## Results for crystals that contain silicon: density of states near the Fermi level and volume per atom

The table below lists the density of states near the Fermi level and volume per atom of 14 crystals that contain silicon, calculated with PBE+D3 in CP2K 2026.2.

| crystal | DOS within 0.2 eV of the Fermi level (states/eV per atom) | volume per atom (Å³) |
|---|---|---|
| Ba3Al2Si2 (Immm) | 0.45 | 30.851 |
| BaSiGe (R3m) | 0.30 | 28.190 |
| BaSi2 (CdI2 type) | 0.26 | 25.047 |
| Si2Ge3Pb2C (Pm) | 0.14 | 23.501 |
| CaSi (Cmcm) | 0.43 | 23.136 |
| SrCdSi3 (I4mm) | 0.30 | 20.989 |
| LiSiGe (R3m) | 0.29 | 18.492 |
| SnGeSiC (Pmm2) | 0.29 | 18.422 |
| SiGe2C (P-4m2) | 0.05 | 16.764 |
| Si2GeC (Cm) | 0.12 | 15.230 |
| GeSiC2 (C2/m) | 0.15 | 11.281 |
| Li2SiPbO4 (Pmmm) | 0.08 | 10.764 |
| SiC (Pmma) | 0.20 | 10.610 |
| SiC (rock salt) | 0.14 | 8.210 |

Of all entries, Ba3Al2Si2 shows the highest density of states near the Fermi level and SiGe2C the lowest, with values of 0.45 states/eV per atom and 0.05 states/eV per atom. The table shows a tendency for the volume per atom to be larger in crystals whose density of states near the Fermi level is higher. The comparison of SnGeSiC with Si2Ge3Pb2C departs from the trend: the density of states near the Fermi level is 0.29 states/eV per atom for SnGeSiC and 0.14 states/eV per atom for Si2Ge3Pb2C, but the volume per atom is 18.422 Å³ and 23.501 Å³, so SnGeSiC has the smaller value. The 7 crystals that contain carbon have a mean density of states near the Fermi level of 0.16 states/eV per atom, while the others average 0.30 states/eV per atom.